The table below lists the density of states near the Fermi level and maximum shift of a host atom of 16 point defects in crystals that contain niobium, all calculated with r2SCAN in VASP 6.6.1.

```
crystal	crystal structure	defect	DOS within 0.4 eV of the Fermi level (states/eV per atom)	max. shift of a host atom (Å)
Ta2NbIr	Heusler	Ir-on-Nb antisite, cell of 32 atoms	0.61	0.016
Ti3NbAl2C2	P3m1	Nb-on-Ti antisite (site 3 of 3), cell of 32 atoms	0.33	0.029
NbW4	I4/mmm	Nb vacancy, cell of 24 atoms	0.56	0.030
ZrNb3B8	P6/mmm	B vacancy (site 1 of 2), cell of 23 atoms	0.23	0.043
Ba2TiNbO6	P4/mmm	O vacancy (next to 1 Nb and 1 Ti), cell of 29 atoms	0.30	0.048
ZrTiNbN3	I4mm	Nb-on-Zr antisite, cell of 30 atoms	0.39	0.068
TaNbCN	R3m	N vacancy, cell of 27 atoms	0.31	0.084
Ti3NbC2	Imm2	Ti vacancy (site 3 of 3), cell of 23 atoms	0.57	0.084
TaNbVC3	P3m1	Ta-on-Nb antisite, cell of 24 atoms	0.38	0.099
TaNbC2	R-3m	Nb vacancy, cell of 27 atoms	0.26	0.116
TaNb2Al12Mo	Pmmm	Al vacancy (site 6 of 6), cell of 31 atoms	0.26	0.133
ZrNbCN	P4/mmm	C vacancy, cell of 31 atoms	0.36	0.139
Ti4NbN5	C2/m	Ti vacancy (site 1 of 2), cell of 29 atoms	0.36	0.152
TiNbW2Si4	Pmm2	W vacancy (next to 6 Si, 4 Ti and 2 W), cell of 31 atoms	0.49	0.153
ZrNbF6	Fm-3m	Zr vacancy, cell of 31 atoms	0.44	0.222
Nb2AsC	P6_3/mmc	As interstitial, cell of 33 atoms	0.37	0.429
```

As for maximum shift of a host atom and density of states near the Fermi level, the table gives no sign that one tracks the other. The Ir-on-Nb antisite in Ta2NbIr tops the list for density of states near the Fermi level with 0.61 states/eV per atom, while the B vacancy in ZrNb3B8 comes last with 0.23 states/eV per atom.